Using UPET 0.3.1 and PET-MAD-S 1.6, we calculated the density and volume per atom for 10 crystals that contain carbon, and the table shows the results. One property here is not a result of the calculations at all: the mean atomic mass follows from the formula alone.

| crystal | density (g/cm³) | volume per atom (Å³) | mean atomic mass (u) |
|---|---|---|---|
| TaWC2 (R-3m) | 15.1 | 10.70 | 97.2 |
| GePb3C6 (Cm) | 7.5 | 17.01 | 76.6 |
| Si9C (I-4) | 2.5 | 17.65 | 26.5 |
| Hf3CN2 (P6_322) | 13.4 | 11.86 | 95.9 |
| Sn2C (Imma) | 6.6 | 21.00 | 83.1 |
| GeSnC2 (P-4m2) | 6.4 | 13.94 | 53.8 |
| GaMo2C (P6_3/mmc) | 8.6 | 13.28 | 68.4 |
| Hf2MoCN2 (P3m1) | 12.0 | 11.40 | 82.2 |
| Si2Ge2SnC (Imm2) | 4.8 | 19.09 | 55.4 |
| BaC2 (I4/mmm) | 3.9 | 23.19 | 53.8 |

BaC2 has the largest volume per atom in the table, at 23.19 Å³, and TaWC2 the smallest, at 10.70 Å³. There is a clear tendency here for a higher density to come with a smaller volume per atom. The trend does not hold for Sn2C and Si9C. With 6.6 g/cm³ against 2.5 g/cm³, Sn2C is the one whose density is higher, but its volume per atom is larger (21.00 Å³ against 17.65 Å³). Why is Sn2C denser than Si9C when its atoms take up more space? The heavier average mass of its atoms, 83.1 u against 26.5 u, explains it. Density is simply mean atomic mass divided by volume per atom, and here the mass wins.